11 crystals of four elements with their minimum optical phonon frequency and mean nearest-neighbour distance, calculated with MACE-MPA-0 in MACE 0.3.16.

| crystal | structure | min. optical phonon at Γ (cm⁻¹) | mean nearest-neighbour distance (Å) |
|---|---|---|---|
| TaAlCo5Ru | Pmm2 | 89.04 | 2.533 |
| Ni3Pd2PtSi3 | Pm | 68.17 | 2.350 |
| ZrHfV2Si4 | Pmm2 | 63.51 | 2.544 |
| LuHf2NbO8 | Cmm2 | 52.92 | 2.047 |
| Ti2NbVN4 | C2/m | 34.10 | 2.080 |
| BaNb2PbO6 | Fm-3m | 21.27 | 2.241 |
| LaLuTa2O8 | P2 | 16.62 | 1.998 |
| ZrSnPb2O6 | Cm | -73.60 | 2.122 |
| GaGeSbSe4 | I-4m2 | -77.09 | 2.728 |
| LiInPt2F8 | I422 | -144.83 | 2.083 |
| MgGe2TeO6 | Fm-3m | -262.51 | 2.098 |

Here, knowing minimum optical phonon frequency says little about mean nearest-neighbour distance. The highest minimum optical phonon frequency belongs to TaAlCo5Ru at 89.04 cm⁻¹, the lowest minimum optical phonon frequency to MgGe2TeO6 at -262.51 cm⁻¹. Any negative frequency in the table represents an imaginary phonon mode, meaning that the structure cannot be stable in this form. Some of these crystals exist only on paper, and calculations of this kind cannot tell whether they can be made.